The maximum gap near the Fermi level, change in volume per atom and distance to the site's neighbours of point defects in crystals that contain aluminium

For 10 point defects in crystals that contain aluminium, the maximum gap near the Fermi level, change in volume per atom and distance to the site's neighbours were calculated with PBE in Quantum ESPRESSO 7.5. The values are collected in the following table.

```
crystal     crystal structure                      defect  max. gap near the Fermi level (eV)  change in volume (%)  mean distance to neighbours (Å)
Ga3AlN4                  P3m1   C-doped, cell of 32 atoms                                1.82                 0.911                             1.98
Al2B3PN4                 Imm2                    16.7% Si                                0.63                 4.225                             1.83
CaAlF5                   C2/c  Pb-doped, cell of 28 atoms                                4.54                 7.343                             2.24
AlGa5N6                    R3  Ge-doped, cell of 24 atoms                                1.78                 1.658                             1.94
AlGa4In3N8                 Pm                     6.25% C                                0.57                 0.715                             2.07
NaLiAl2O4                  Pc  Zn-doped, cell of 32 atoms                                2.93                 2.318                             2.21
Al2CS                     R3m  Br-doped, cell of 28 atoms                                0.83                 1.539                             2.62
Al2SbAs                   R3m                      25% Si                                0.47                −3.550                             2.46
Sc3AlN4                  R-3m  Si-doped, cell of 32 atoms                                0.23                −1.046                             2.04
AlP               zinc blende  Zn-doped, cell of 54 atoms                                1.55                −0.055                             2.39
```

For most pairs of crystals, the one with the larger change in volume per atom also has the larger maximum gap near the Fermi level. Al2B3PN4 with 16.7% Si and C-doped Ga3AlN4 run against this tendency. Al2B3PN4 with 16.7% Si has the larger change in volume per atom of the two (4.225 % and 0.911 %), while its maximum gap near the Fermi level is smaller (0.63 eV and 1.82 eV). Of all entries, Pb-doped CaAlF5 shows the largest change in volume per atom and Al2SbAs with 25% Si the smallest, with values of 7.343 % and −3.550 %.